### Band gap, ionisation energy and electron affinity across films that contain magnesium

Table below has 10 films that contain magnesium. Columns: band gap, ionisation energy and electron affinity. All values calculated with LAK in VASP. Crystal structures: relaxed with PBE first. The values here were calculated on those.

| crystal | crystal structure | film | band gap (eV) | ionisation energy (eV) | electron affinity (eV) |
|---|---|---|---|---|---|
| LiMgP(10-10) | P-62m | 22.7 Å | 0.9 | 4.0 | 3.103 |
| Mg2AsI(11-20) | R3m | 4.4 Å | 2.3 | 5.4 | 3.122 |
| MgCd4TeS4(100) | I-4m2 | 8.6 Å | 1.5 | 5.5 | 3.921 |
| MgSiN2(010) | Pna2_1 | 16.2 Å | 3.5 | 5.7 | 2.214 |
| MgCdTe2(11-20) | R3m | 9.3 Å | 2.4 | 5.8 | 3.417 |
| Mg2TiGeO6(0001) | – | 9 Å, Ge at the surface | 3.9 | 7.6 | 3.688 |
| Mg2TiSiO6(0001) | – | 9 Å, Si at the surface | 4.0 | 7.7 | 3.664 |
| MgV2O6(010) | C2/m | 3.5 Å | 2.8 | 7.8 | 4.963 |
| MgSiO3(100) | C2/m | 6.3 Å | 5.5 | 8.1 | 2.667 |
| CaMgF4(010) | Cmmm | 14.3 Å | 6.2 | 8.8 | 2.547 |

Largest value of ionisation energy is for CaMgF4(010) (8.8 eV). Smallest is for LiMgP(10-10) (4.0 eV). Most crystals here follow one pattern. The larger the band gap, the higher the ionisation energy. A few break it. One case that does not fit: Mg2TiGeO6(0001) against MgV2O6(010). The band gap of Mg2TiGeO6(0001) is larger (3.9 eV against 2.8 eV). Its ionisation energy is lower (7.6 eV against 7.8 eV). Average ionisation energy: 7.8 eV over the 4 crystals that contain oxygen, 5.9 eV over all others.